# Computed mean nearest-neighbour distance and formation energy for crystals of space group P1

For 11 crystals of space group P1, we calculated the mean nearest-neighbour distance and formation energy. The calculations used PBEsol and were carried out in VASP. The mean atomic mass is not a computed result. It follows directly from each formula.

| crystal | mean nearest-neighbour distance (Å) | formation energy (eV/atom) | mean atomic mass (u) |
|---|---|---|---|
| Cs4H4SeS3O16 | 1.5824 | -1.5661 | 35 |
| LuYSiGeO7 | 1.7795 | -3.0013 | 43 |
| La3Y3TaNbO14 | 2.0976 | -3.4834 | 54 |
| Na6Li2HfO6 | 2.0986 | -1.9056 | 28 |
| Si3GeAs4SeO | 2.1429 | -0.3138 | 55 |
| Rb8SiGeO8 | 2.1677 | -1.8576 | 51 |
| Al2Ga4As5P | 2.4136 | -0.3582 | 62 |
| Ga4In2Sb3AsP2 | 2.4661 | -0.1845 | 84 |
| SiSn | 2.4902 | 0.1993 | 73 |
| Na4Mg2SeS3 | 2.6382 | -1.0953 | 32 |
| Zn3Al6In | 2.7555 | 0.0748 | 47 |

Of all the crystals here, Zn3Al6In has the largest mean nearest-neighbour distance, at 2.7555 Å. Cs4H4SeS3O16 has the smallest, at 1.5824 Å. As a rule, the mean nearest-neighbour distance is larger where the formation energy is higher. Cs4H4SeS3O16 and La3Y3TaNbO14 break the pattern. The formation energy of Cs4H4SeS3O16, -1.5661 eV/atom, is higher than the -3.4834 eV/atom of La3Y3TaNbO14. Even so, its mean nearest-neighbour distance is smaller: 1.5824 Å against 2.0976 Å.